The values below are Fermi velocity and density of states near the Fermi level of 17 crystals that contain niobium, computed with WC as implemented in FLEUR. Before these calculations, all structures had been relaxed with PBE. Mean atomic masses are taken from the formulas, while all other values are calculated.

```
crystal     structure  mean Fermi velocity (×10⁵ m/s)  DOS within 0.2 eV of the Fermi level (states/eV per atom)  mean atomic mass (u)
TaNbB2           R-3m                            5.97                                                      0.200                    74
TaNbC2         P4/mmm                            8.56                                                      0.340                    74
TaNbC2           R-3m                            7.35                                                      0.345                    74
NbC         rock salt                            8.00                                                      0.370                    52
NbWC2            R-3m                            6.90                                                      0.424                    75
NbNi3          I4/mmm                            3.90                                                      0.435                    67
TiNbSiC        P4/mmm                            4.82                                                      0.450                    45
NbWMo2           P2/m                            7.20                                                      0.471                   117
NbC       zinc blende                            5.33                                                      0.501                    52
NbVN2            P3m1                            2.64                                                      0.558                    43
NbAl           P4/mmm                            5.07                                                      0.565                    60
NbW              Imma                            6.69                                                      0.608                   138
TiNbSiGe         Pmmm                            4.59                                                      0.612                    60
TaNbGe2          R-3m                            4.50                                                      0.681                   105
NbVC2           P-6m2                            2.82                                                      0.822                    42
NbAl2Ni         I-4m2                            2.86                                                      0.868                    51
NbP       zinc blende                            2.87                                                      1.107                    62
```

Where the Fermi velocity is higher, the density of states near the Fermi level is usually lower. The tendency does not hold for NbW and NbNi3. With 6.69 ×10⁵ m/s against 3.90 ×10⁵ m/s, NbW leads in Fermi velocity, while its density of states near the Fermi level of 0.608 states/eV per atom is higher than the 0.435 states/eV per atom of NbNi3. The Fermi velocity ranges from 2.64 ×10⁵ m/s for NbVN2 to 8.56 ×10⁵ m/s for TaNbC2 (P4/mmm). The 3 crystals that contain tungsten have a mean Fermi velocity of 6.93 ×10⁵ m/s, the others a mean of 4.95 ×10⁵ m/s.